The table below lists the band gaps of 9 crystals of space group Amm2, calculated at the GLLB-SC level with GPAW. The crystal structures were relaxed beforehand with r2SCAN. The mean atomic mass column comes from the formula alone and involves no calculation.

```
crystal    mean atomic mass (u)  band gap (eV)
HfPN3                        50            2.4
Al3InP4                      40            2.5
PbSnS2                       98            1.3
ZrSi3C4                      28            2.0
TiPN3                        24            1.8
ZrHf3O8                      63            7.7
AlGaIn6S8                    65            1.6
ZrPN3                        33            2.1
HfSi3C4                      39            2.1
```

At the top of the range for band gap is ZrHf3O8, with 7.7 eV. At the bottom is PbSnS2, with 1.3 eV. No clear trend links mean atomic mass with band gap across these crystals. The series TiPN3 1.8 eV, ZrPN3 2.1 eV, HfPN3 2.4 eV moves one element down its group, and the band gap rises throughout. Splitting the table, the 3 crystals that contain hafnium give a mean band gap of 4.1 eV and the others 1.9 eV.